### Calculated band gap on the k-point mesh and net spin moment per atom of crystals of space group P1

Calculations with r2SCAN in VASP gave the band gap on the k-point mesh and net spin moment per atom listed here for 14 crystals of space group P1. Structures used here come from an earlier relaxation with PBE+U. Gaps under 0.1 eV are given as zero.

| crystal | gap on the k-point mesh (eV) | net moment per atom (μB) |
|---|---|---|
| Rb2V2Al2O7 | 1.2 | 0.3 |
| CaFe2As2O8 | 0.6 | 0.6 |
| SrCr2As2O8 | 1.1 | 0.6 |
| Ba3V2MoO9 | 0.0 | 0.3 |
| KMnSiO4 | 0.9 | 0.6 |
| MgTi2FeO6 | 0.7 | 0.0 |
| Na4Ti3Cr2O12 | 0.4 | 0.2 |
| Na4VF7 | 1.2 | 0.2 |
| NaLi3V2F12 | 0.8 | 0.1 |
| NaLiCrO3 | 0.1 | 0.3 |
| Ba6TiV5O18 | 0.0 | 0.2 |
| RbBe3FeF9 | 1.3 | 0.3 |
| NaV4Cr3O12 | 0.0 | 0.8 |
| Na2TaCo3O8 | 0.8 | 0.0 |

Sorting the crystals by band gap on the k-point mesh reveals no clear pattern in the net spin moment per atom.